**Crystals that contain tellurium and their Young's modulus, bulk modulus and density**

Calculations with r2SCAN+D3(BJ) in the unnamed code gave the Young's modulus, bulk modulus and density of 9 crystals that contain tellurium. The table shows the results. The mean atomic mass comes from the chemical formula, not from the calculations.

| crystal | structure | Young's modulus (GPa) | mean atomic mass (u) | bulk modulus (GPa) | density (g/cm³) |
|---|---|---|---|---|---|
| SnTeS | P4_2mc | 27.18 | 92.8 | 26 | 4.975 |
| W2TeS3 | Pmn2_1 | 96.11 | 98.6 | 55 | 8.233 |
| Ga4TeSe2S | P3m1 | 48.36 | 74.6 | 31 | 4.923 |
| PTeH2C8F3 | P-1 | 13.51 | 20.9 | 11 | 2.598 |
| Bi2Te3 | R3m | 39.51 | 160.2 | 28 | 7.516 |
| SrZrTeO2 | P4/mmm | 129.96 | 67.7 | 95 | 5.337 |
| Te2H16C11 | P-1 | 11.40 | 13.9 | 10 | 2.252 |
| ZrHf2TeSeS4 | Cm | 53.20 | 87.0 | 31 | 5.774 |
| CdTe | wurtzite | 36.34 | 120.0 | 42 | 5.753 |

Of all crystals here, SrZrTeO2 has the highest bulk modulus, with 95 GPa. At the other end is Te2H16C11, with 10 GPa. Crystals with a higher Young's modulus mostly have a higher bulk modulus as well. An exception is Ga4TeSe2S. Its Young's modulus of 48.36 GPa is higher than the 36.34 GPa of CdTe. Its bulk modulus of 31 GPa is lower than the 42 GPa of CdTe.